**Table of electron affinity and ionisation energy for films that contain sulfur**

The electron affinity and ionisation energy shown here for 8 films that contain sulfur come from HSEsol calculations run in VASP. These calculations start from structures that were relaxed with LDA beforehand.

```
crystal         crystal structure                    film  electron affinity (eV)  ionisation energy (eV)
SrS(001)                rock salt                  14.8 Å                     2.0                     5.2
MgSnSeS(11-20)                R3m                   3.9 Å                     2.7                     5.7
NaNbSeS(11-20)              P-6m2                   8.5 Å                     3.6                     4.1
FeS2(001)                       –   8 Å, S at the surface                     3.8                     6.0
Fe3Se2S4(001)                   –  8 Å, Se at the surface                     4.0                     5.8
Fe3Te2S4(001)                   –  8 Å, Te at the surface                     4.0                     5.3
CdHgSeS(11-20)                R3m                   8.4 Å                     4.3                     6.2
SnS2(110)                   I-42d                   9.5 Å                     4.6                     7.0
```

Crystals with a larger electron affinity tend to have a higher ionisation energy as well. Fe3Te2S4(001) doesn't follow this tendency: its electron affinity is larger than that of FeS2(001) (4.0 eV against 3.8 eV), yet its ionisation energy is lower (5.3 eV against 6.0 eV). The electron affinity ranges from 2.0 eV for SrS(001) up to 4.6 eV for SnS2(110).